Calculated density and density of states near the Fermi level of crystals that contain lanthanum

Listed are 12 crystals that contain lanthanum together with their density and density of states near the Fermi level. The numbers come from calculations with PBEsol, run in VASP 6.6.1. No calculation is behind the mean atomic mass. It is fixed by the composition given in the formula.

```
crystal      structure  mean atomic mass (u)  density (g/cm³)  DOS within 0.2 eV of the Fermi level (states/eV per atom)
LaPbBi2         P4/mmm                191.02           10.604                                                      0.603
LaGaAu        P6_3/mmc                135.20            9.873                                                      0.727
LaCdCuAu         F-43m                127.96           10.114                                                      0.879
SrLaPd4As4        C2/m                 95.19            8.228                                                      0.380
La2AlGa3Ni2       Amm2                 78.92            6.759                                                      0.695
LaTiTeO2        P4/mmm                 69.28            6.331                                                      0.398
BaLaSi4           P2/m                 64.76            4.735                                                      0.494
LaAl2Ni           Cmmm                 62.89            5.265                                                      0.786
Li2La           P6/mmm                 50.93            3.296                                                      0.986
BaLaCo2O6       P4/mmm                 49.01            7.257                                                      0.812
La2ScTiO6       P4/mmm                 46.66            6.197                                                      0.396
LaScTi2O6           Cm                 37.56            5.220                                                      0.367
```

By and large, the density and the mean atomic mass rise together here: where the density is higher, the mean atomic mass is usually higher too. Compare BaLaCo2O6 with BaLaSi4. The density is 7.257 g/cm³ for BaLaCo2O6 and 4.735 g/cm³ for BaLaSi4, so BaLaCo2O6 has the higher density. Even so, its mean atomic mass is lower: 49.01 u against 64.76 u. BaLaSi4 is the less dense of the two even though its atoms are heavier than those of BaLaCo2O6. The reason is that they take up more room, 22.7 Å³ per atom against 11.2 Å³, and density is mean atomic mass divided by volume per atom.